Calculated formation energy and density of crystals that contain gallium

20 crystals that contain gallium are listed below with their formation energy and density. All values were calculated with PBEsol in VASP 6.6.1.

| crystal | structure | formation energy (eV/atom) | density (g/cm³) |
|---|---|---|---|
| Sc3Ta3AlGaN2 | Amm2 | -0.8926 | 8.75 |
| Nb8GaNi2Si | P422 | -0.3099 | 8.41 |
| YGaInN3 | Imm2 | -0.5721 | 7.16 |
| YGa2InN4 | Pmmm | -0.3619 | 7.04 |
| GaIn3As4 | Pm-3m | -0.0258 | 6.82 |
| Al2GaAu3Te6 | Cm | -0.1492 | 6.78 |
| Ga4CdCuO8 | F-43m | -1.6127 | 6.30 |
| Ga4N | Pm-3m | 0.3600 | 6.18 |
| Ga5InSb3N3 | Cm | -0.0619 | 6.16 |
| Y3GaN4 | Pm-3m | -1.3090 | 6.04 |
| AlGaBiSb | P3m1 | 0.0091 | 5.86 |
| AlGaInAs3 | I4mm | -0.0948 | 5.68 |
| GaIn5As6 | P3m1 | -0.1912 | 5.54 |
| Al3Ga3Sb2N4 | Cm | -0.4738 | 5.44 |
| GaAs3N4 | P-4m2 | 0.5954 | 5.34 |
| Y2Sc4GaN7 | I4mm | -1.6658 | 5.18 |
| Al2GaIn3Sb3As3 | Pmm2 | -0.1532 | 5.14 |
| Al3Ga3As2N4 | Pmm2 | -0.5504 | 4.86 |
| GaAl3N4 | Pmm2 | -1.1450 | 4.24 |
| Al3GaS4 | I-42m | -0.4867 | 2.95 |

The highest formation energy belongs to GaAs3N4, at 0.5954 eV/atom. The lowest formation energy belongs to Y2Sc4GaN7, at -1.6658 eV/atom. No clear relation between the formation energy and the density is seen in this table. Mean formation energy: -0.9772 eV/atom for the 4 crystals that contain yttrium, -0.3239 eV/atom for the rest.

The results do not establish that every crystal can be made. Some of them exist only on paper.